Calculations with LDA in GPAW give the minimum direct gaps of the 19 crystals that contain sulfur listed in the table below. The crystal structures had been relaxed beforehand with another method, r2SCAN. Unlike the other columns, the mean atomic mass is not calculated but follows from the formula alone.

| crystal | structure | minimum direct gap (eV) | mean atomic mass (u) |
|---|---|---|---|
| BeCd3S4 | I-42m | 1.43 | 59.3 |
| Zn5HgSe2S4 | P3m1 | 0.66 | 67.8 |
| ZrSnS4 | Imma | 0.23 | 56.4 |
| ZnCdSeS | P3m1 | 0.54 | 72.2 |
| Na2GeS3 | Cmc2_1 | 2.31 | 35.8 |
| CdZnS2 | P3m1 | 1.11 | 60.5 |
| ZnHgS2 | P6_3mc | 0.23 | 82.5 |
| NaLiH2S2 | Pm | 3.06 | 16.0 |
| Mg2CdSeS2 | Cmc2_1 | 2.07 | 50.7 |
| InPS4 | I-4 | 2.33 | 45.7 |
| MgZnSeS | R3m | 1.72 | 50.2 |
| Zr2HfPb3S9 | P3m1 | 0.82 | 84.7 |
| Ag2S | Cmcm | 1.02 | 82.6 |
| HfCu2HgSeS3 | Cm | 0.65 | 85.2 |
| InCdPS | R3m | 0.46 | 72.6 |
| MgZn3SeS3 | R3m | 1.83 | 49.4 |
| In2TeS | Pmn2_1 | 1.07 | 97.3 |
| Ge2Bi2Te4S | Cm | 0.55 | 122.9 |
| Zn3CdTeSeS2 | Cm | 0.28 | 72.4 |

Averaged over the 3 crystals that contain magnesium, the minimum direct gap comes to 1.87 eV, compared with 1.05 eV for the rest. As a broad tendency, the crystals with the higher mean atomic mass are those with the smaller minimum direct gap, but the tendency admits exceptions. The tendency does not hold for In2TeS and ZrSnS4. Here the crystal with the higher mean atomic mass, In2TeS (97.3 u against 56.4 u), has the larger minimum direct gap: 1.07 eV against 0.23 eV.

These calculations do not tell us whether every crystal listed can be made. Some of them have so far existed only on paper.